Computed values of mean nearest-neighbour distance and density for crystals of space group I-4m2 that contain carbon

This table presents the mean nearest-neighbour distance and density of 16 crystals of space group I-4m2 that contain carbon. The values were computed with r2SCAN using the unnamed plane-wave code. The column for mean atomic mass follows from the formula of each crystal and does not depend on the calculations. Such calculations leave open whether every crystal listed can be made. Some exist only on paper.

| crystal | mean nearest-neighbour distance (Å) | density (g/cm³) | mean atomic mass (u) |
|---|---|---|---|
| SiC | 1.824 | 3.12 | 20.05 |
| Si4GeC5 | 1.897 | 3.83 | 24.50 |
| Si2Ge3C | 2.238 | 4.40 | 47.68 |
| Si2GeSnC2 | 2.084 | 4.87 | 45.26 |
| Si2Sn3C | 2.437 | 5.06 | 70.72 |
| Si4PbC5 | 1.933 | 5.40 | 37.96 |
| Ge4C | 2.245 | 5.60 | 60.51 |
| GeC | 1.922 | 5.69 | 42.32 |
| Nb2Ge2SnC | 2.361 | 6.24 | 76.97 |
| Ti2Mo2CN | 2.018 | 6.87 | 52.28 |
| Si2Pb3C | 2.531 | 7.33 | 114.96 |
| ZrTi2WC4 | 2.190 | 8.02 | 52.36 |
| Nb4CN2 | 2.172 | 8.05 | 58.81 |
| TaNb2VC4 | 2.182 | 9.01 | 58.22 |
| TaNbCN | 2.203 | 11.40 | 74.97 |
| WMoC | 2.080 | 13.13 | 97.27 |

- The density ranges from 3.12 g/cm³ for SiC to 13.13 g/cm³ for WMoC.
- As a rule, those crystals whose mean atomic mass is higher also have a density that is higher.
- An exception is Si2Sn3C compared with Ti2Mo2CN. Its mean atomic mass is higher: 70.72 u versus 52.28 u. Its density is lower: 5.06 g/cm³ versus 6.87 g/cm³.
- Although its atoms are heavier, Si2Sn3C is the less dense of the two because they take up more room, with a volume per atom of 23.2 Å³ against 12.6 Å³ for Ti2Mo2CN.
- A steady rise in the density is seen down the group in the series Si2Ge3C 4.40 g/cm³, Si2Sn3C 5.06 g/cm³, Si2Pb3C 7.33 g/cm³.